I calculated the volume per atom, band gap on the k-point mesh and maximum atomic spin moment of 10 crystals that contain fluorine with PBE+U, using VASP, and collected the results in the table below. Gaps under 0.1 eV are given as zero.

| crystal | structure | volume per atom (Å³) | gap on the k-point mesh (eV) | max. spin moment of an atom (μB) |
|---|---|---|---|---|
| CaLi2VF8 | I-4 | 11.09 | 2.3 | 1.04 |
| SrVTlF6 | P-31c | 17.64 | 2.4 | 1.89 |
| Rb2KNiF6 | P-1 | 17.76 | 2.6 | 2.33 |
| LiMnF5 | C2/c | 13.76 | 1.4 | 2.92 |
| LiCrCoF6 | P-31c | 11.13 | 3.5 | 2.94 |
| VCrO2F2 | C2/c | 14.48 | 0.9 | 2.98 |
| NaMnOF3 | P2_1 | 12.27 | 0.9 | 3.17 |
| Li2FePdF7 | Imma | 13.11 | 0.7 | 4.40 |
| Rb3FeF6 | Fm-3m | 19.74 | 4.1 | 4.42 |
| RbFe3F10 | I-42m | 11.25 | 3.0 | 4.43 |

- The maximum atomic spin moment ranges from 1.04 μB for CaLi2VF8 up to 4.43 μB for RbFe3F10.
- I could not find a clear link between the maximum atomic spin moment and the band gap on the k-point mesh in these data.
- Averaged over the 3 crystals that contain iron, the maximum atomic spin moment is 4.42 μB. For the rest it is 2.47 μB.
- With maximum atomic spin moment values of 4.40 μB and 4.42 μB, Li2FePdF7 and Rb3FeF6 are almost alike in this respect. Their band gap on the k-point mesh values, 0.7 eV and 4.1 eV, are not.